Effective hole mass, effective electron mass and minimum direct gap for crystals of three elements

This table holds calculated effective hole mass, effective electron mass and minimum direct gap of 8 crystals of three elements. Method: PBEsol, program: Elk. Structures had been relaxed with PBE before these calculations.

| crystal | structure | hole mass (mₑ) | electron mass (mₑ) | minimum direct gap (eV) |
|---|---|---|---|---|
| YAlO3 | P3m1 | 1.4 | 0.38 | 2.83 |
| YInN2 | P4/nmm | 0.7 | 0.27 | 0.73 |
| ScH2F | P4/mmm | 0.6 | 0.98 | 2.04 |
| Al4AsP3 | P-4m2 | 0.3 | 0.31 | 1.40 |
| B2PN | P3m1 | 0.3 | 0.41 | 0.89 |
| Al2AsP | R3m | 0.3 | 0.32 | 2.04 |
| Al3As2P | P3m1 | 0.3 | 0.32 | 1.93 |
| B2PN | P-4m2 | 0.3 | 0.26 | 0.36 |

YAlO3 has the largest minimum direct gap in the table, 2.83 eV, and B2PN (P-4m2) the smallest, 0.36 eV. The minimum direct gap and the effective electron mass tend to rise together: a larger minimum direct gap mostly comes with a larger effective electron mass. Al2AsP does not fit this trend. Its minimum direct gap is larger than that of B2PN (P3m1) (2.04 eV against 0.89 eV), yet its effective electron mass is smaller (0.32 mₑ against 0.41 mₑ). The 3 crystals that contain nitrogen have a mean minimum direct gap of 0.66 eV, the others one of 2.05 eV.